Crystals of space group Pmm2: mean nearest-neighbour distance and density

Calculations with PET-OMAD-S+D3(BJ) in UPET 0.3.1 gave the mean nearest-neighbour distance and density of 6 crystals of space group Pmm2. The table shows the results. The mean atomic mass comes from the chemical formula, not from the calculations.

| crystal | mean nearest-neighbour distance (Å) | mean atomic mass (u) | density (g/cm³) |
|---|---|---|---|
| W3MoSe8 | 2.508 | 107 | 9.42 |
| BaSrTi2O6 | 2.078 | 42 | 5.80 |
| Cd4TeSe2S | 2.595 | 96 | 5.74 |
| Zn4TeSe2S | 2.405 | 72 | 5.43 |
| AlInAsP | 2.427 | 62 | 4.40 |
| Al4Sb3P | 2.498 | 63 | 4.06 |

There is a trend between the mean atomic mass and the mean nearest-neighbour distance. Crystals with a higher mean atomic mass mostly show a larger mean nearest-neighbour distance. W3MoSe8 and Cd4TeSe2S go against this trend. W3MoSe8 has the higher mean atomic mass of the two, 107 u against 96 u. Yet its mean nearest-neighbour distance is smaller: 2.508 Å against 2.595 Å. The smallest mean nearest-neighbour distance belongs to BaSrTi2O6 (2.078 Å). The largest belongs to Cd4TeSe2S (2.595 Å).